The elastic constant C44, elastic constant C12 and density given here for 8 crystals of space group P4/mmm are results of SevenNet-0 calculations carried out with SevenNet. The mean atomic mass column follows directly from the formula, not from the calculations.

```
crystal	mean atomic mass (u)	C44 (GPa)	C12 (GPa)	density (g/cm³)
Sc2GaInN4	41.31	106	131.5	5.9
AlAuPd6	107.81	53	143.6	11.4
LaYNi2O6	44.12	58	81.8	6.6
NaBi	115.98	5	13.9	6.6
Fe2CoPd	69.26	78	88.3	9.0
GePb3S4	102.81	15	50.1	6.7
Sr2TiPbO6	52.63	64	68.0	6.3
Cs2IBr	118.16	3	3.5	4.1
```

The highest elastic constant C44 in the table is found for Sc2GaInN4 (106 GPa), the lowest for Cs2IBr (3 GPa). Where the mean atomic mass is higher, the elastic constant C44 is usually lower. An exception is Fe2CoPd: its mean atomic mass is higher than that of LaYNi2O6 (69.26 u against 44.12 u), yet its elastic constant C44 is higher (78 GPa against 58 GPa).